Crystals of space group P-3m1, computed minimum optical phonon frequency and Poisson's ratio

The table holds calculated minimum optical phonon frequency and Poisson's ratio of 9 crystals of space group P-3m1. Method: MACE-MPA-0. Program: MACE.

| crystal | min. optical phonon at Γ (cm⁻¹) | Poisson's ratio |
|---|---|---|
| NiAuBi2 | 71 | 0.342 |
| Ni4Ag2Au3Sn3 | 32 | 0.428 |
| MnFe5 | 59 | 0.100 |
| SrSi2Ge2 | 47 | 0.361 |
| LaSc2BiO6 | 38 | 0.321 |
| Bi2SbTe2S | 38 | 0.393 |
| MnFe2 | 128 | 0.208 |
| VMoSe2 | 155 | 0.270 |
| GaIn2SbAs2 | 51 | 0.337 |

Crystals with a higher minimum optical phonon frequency mostly have a lower Poisson's ratio. Compare NiAuBi2 and LaSc2BiO6. For NiAuBi2, the minimum optical phonon frequency is 71 cm⁻¹, for LaSc2BiO6 it is 38 cm⁻¹. So the minimum optical phonon frequency of NiAuBi2 is higher. But the Poisson's ratio of NiAuBi2, 0.342, is higher than that of LaSc2BiO6, 0.321. A further exception follows. VMoSe2 has a higher minimum optical phonon frequency than MnFe5 (155 cm⁻¹ against 59 cm⁻¹). Its Poisson's ratio is higher (0.270 against 0.100). The minimum optical phonon frequency is highest for VMoSe2 (155 cm⁻¹) and lowest for Ni4Ag2Au3Sn3 (32 cm⁻¹).